We look at the mean nearest-neighbour distance and formation energy of 12 crystals of space group P-6m2. The numbers are calculated, not measured. The method is PBE, and the program is the unnamed code. The mean atomic mass is not a calculated result. It follows directly from the formula.

```
crystal     mean atomic mass (u)  mean nearest-neighbour distance (Å)  formation energy (eV/atom)
Sc3InN4                       38                                2.159                     −1.2686
Ti4SiGe                       49                                2.603                     −0.5951
PdPtSnBi                     157                                2.789                     −0.3892
WMo3N4                        66                                2.159                     −0.3632
ZnPd4Pb                      116                                2.659                     −0.2791
PdIrRu2Si2                    93                                2.508                     −0.2773
Ni3CuSn2                      80                                2.555                     −0.0533
K3Ag3Bi2                     107                                3.119                     −0.0092
GaAg6Sb                      105                                2.948                      0.0171
GaAg2Sn                      101                                2.852                      0.0596
Ag6BiSb                      122                                2.830                      0.1366
Ni2BrN                        53                                2.243                      0.5459
```

Crystals with a larger mean nearest-neighbour distance mostly have a higher mean atomic mass as well. This is a tendency, not a strict rule. Compare K3Ag3Bi2 with PdPtSnBi. The mean nearest-neighbour distance of K3Ag3Bi2 is larger, 3.119 Å against 2.789 Å. But the mean atomic mass of K3Ag3Bi2 is lower, 107 u against 157 u. GaAg2Sn and ZnPd4Pb give another counterexample. Here GaAg2Sn has a larger mean nearest-neighbour distance than ZnPd4Pb, at 2.852 Å versus 2.659 Å. But the mean atomic mass of GaAg2Sn is lower, at 101 u versus 116 u.